Table of mean nearest-neighbour distance and band gap for sheets that contain iodine

The table lists the mean nearest-neighbour distance and band gap of 7 sheets that contain iodine, all calculated with vdW-DF-C09 in SIESTA 5.4.2.

```
crystal            form  mean nearest-neighbour distance (Å)  band gap (eV)
MgI2       single layer                                 2.76            3.7
CuI2       single layer                                 2.57            0.0
CdI2       single layer                                 2.81            2.7
In2SbI     single layer                                 2.99            1.0
Ag4I2BrCl      2 layers                                 2.74            1.4
IO3        single layer                                 1.93            1.3
YIO            2 layers                                 2.60            3.4
```

In this table, the band gap and the mean nearest-neighbour distance show no clear relation. MgI2 has the largest band gap in the table, 3.7 eV, and CuI2 has the smallest band gap, 0.0 eV.